We calculated the band gap and electron affinity of 9 films that contain oxygen with PBEsol+D3. The calculations were run in SIESTA 5.4.2. The results are in the table. The crystal structures were relaxed with PBE before these calculations.

| crystal | crystal structure | film | band gap (eV) | electron affinity (eV) |
|---|---|---|---|---|
| LaAlO3(100) | I4/mcm | 5.4 Å | 3.721 | 1.94 |
| GeSnO4(001) | I4_1/a | 8.2 Å | 0.953 | 6.76 |
| InCuO2(11-20) | P6_3/mmc | 5.0 Å | 0.264 | 4.40 |
| MgZnO2(11-20) | R3m | 6.5 Å | 2.092 | 3.49 |
| Zn2CdO3(11-20) | P3m1 | 5.1 Å | 1.334 | 4.41 |
| Zn3CdO4(11-20) | P3m1 | 5.0 Å | 1.457 | 4.24 |
| Mg2SnO4(100) | Pbam | 7.8 Å | 1.671 | 4.79 |
| ZnO(10-10) | wurtzite | 5.7 Å | 1.556 | 4.41 |
| Al2O3(001) | C2/m | 5.5 Å | 2.897 | 3.82 |

In most cases, a larger electron affinity goes with a smaller band gap. There may be exceptions. Compare Mg2SnO4(100) with InCuO2(11-20). The electron affinity is larger for Mg2SnO4(100) (4.79 eV) than for InCuO2(11-20) (4.40 eV). But the band gap of Mg2SnO4(100) (1.671 eV) is larger than that of InCuO2(11-20) (0.264 eV). The electron affinity is largest for GeSnO4(001), at 6.76 eV. It is smallest for LaAlO3(100), at 1.94 eV.